Below are the band gap, mean nearest-neighbour distance, formation energy and density of 11 crystals that contain rubidium. All values were calculated with PBE using VASP 6.6.1.

| crystal | band gap (eV) | mean nearest-neighbour distance (Å) | formation energy (eV/atom) | density (g/cm³) |
|---|---|---|---|---|
| Rb6AsP (P-6m2) | 0.0 | 3.527 | −0.2088 | 2.95 |
| RbSe4I (F-43m) | 0.0 | 3.057 | 0.1253 | 3.01 |
| RbKNiO2 (Cmcm) | 1.0 | 2.150 | −1.1569 | 3.21 |
| Rb5Au3 (P3m1) | 0.0 | 3.442 | −0.1308 | 3.69 |
| Rb2SrPbBr6 (P2_1/c) | 2.7 | 3.140 | −1.7363 | 3.93 |
| RbCaYTe3 (Cmcm) | 1.4 | 3.131 | −1.3153 | 4.08 |
| RbKNb2O6 (P4mm) | 1.6 | 2.088 | −2.5416 | 4.12 |
| RbLaAl2Ge2 (Pmm2) | 0.0 | 2.797 | −0.2673 | 4.41 |
| RbKPd3Te4 (Fdd2) | 0.4 | 2.921 | −0.6368 | 5.45 |
| RbAuSe (Cmcm) | 1.7 | 2.804 | −0.7643 | 5.62 |
| RbCdHg3As3 (Pmm2) | 0.0 | 2.893 | −0.0413 | 7.73 |

On the whole, the band gap goes down as the formation energy goes up, although some crystals may not fit the trend. Compare RbAuSe with RbCaYTe3. The formation energy is higher for RbAuSe (−0.7643 eV/atom against −1.3153 eV/atom), but the band gap of RbAuSe is larger (1.7 eV against 1.4 eV).